The table lists elastic constant C13 and elastic constant C12 for 14 crystals that contain zinc, all calculated with SevenNet-0 in SevenNet 0.13.0.

| crystal | structure | C13 (GPa) | C12 (GPa) |
|---|---|---|---|
| Mg2ZnCd2Te5 | R3m | 26.5 | 29 |
| ZnHgTeS | R3m | 33.0 | 31 |
| Ba2ZnS3 | P-6 | 9.3 | 32 |
| Li3ZnSn | R3m | 20.4 | 33 |
| Zn2SeS | P-4m2 | 53.6 | 34 |
| ZnGeTe2 | R-3m | 34.0 | 42 |
| Zn2SeS | R3m | 41.0 | 47 |
| ZnSn2Te3 | P-3m1 | 35.2 | 50 |
| Zn2Be2SeS3 | P3m1 | 40.1 | 51 |
| MgZn5S6 | R3 | 42.6 | 52 |
| ZnAl3 | P6_3/mmc | 52.8 | 61 |
| ZnPtSi2 | P-3m1 | 53.0 | 72 |
| ZnPtSe2 | P-3m1 | 69.2 | 105 |
| ZnSiO3 | R-3 | 81.5 | 160 |

There is a general tendency for a higher elastic constant C13 to come with a higher elastic constant C12. Compared with Zn2Be2SeS3, Zn2SeS (P-4m2) has a higher elastic constant C13, 53.6 GPa against 40.1 GPa, and nevertheless a lower elastic constant C12, 34 GPa against 51 GPa. One more exception: Mg2ZnCd2Te5 has a higher elastic constant C13 than Ba2ZnS3 (26.5 GPa against 9.3 GPa), and yet its elastic constant C12 of 29 GPa is lower than Ba2ZnS3's 32 GPa. The highest elastic constant C13 in the table belongs to ZnSiO3 (81.5 GPa), the lowest elastic constant C13 to Ba2ZnS3 (9.3 GPa).